## Calculated formation energy, volume per atom and maximum zone-centre phonon frequency without LO shift of crystals of space group P31c

Below are 6 crystals of space group P31c. Their formation energy, volume per atom and maximum zone-centre phonon frequency without LO shift come from PET-OMat-S calculations run in UPET 0.3.1. Unlike the other columns, the mean atomic mass comes from the formula, not from the calculations.

| crystal | formation energy (eV/atom) | mean atomic mass (u) | volume per atom (Å³) | max. phonon at Γ, no LO shift (cm⁻¹) |
|---|---|---|---|---|
| Si3N4 | -1.165 | 20.0 | 10.67 | 998 |
| Si3P4 | -0.025 | 29.7 | 20.62 | 513 |
| Ge3N4 | -0.108 | 39.1 | 12.77 | 850 |
| Si3As4 | 0.108 | 54.8 | 23.61 | 404 |
| Sn3N4 | 0.255 | 58.9 | 17.38 | 743 |
| Si3Sb4 | 0.300 | 81.6 | 30.20 | 331 |

The volume per atom is largest for Si3Sb4 (30.20 Å³) and smallest for Si3N4 (10.67 Å³). There are no exceptions in this table: the order by volume per atom is the order by maximum zone-centre phonon frequency without LO shift read backwards.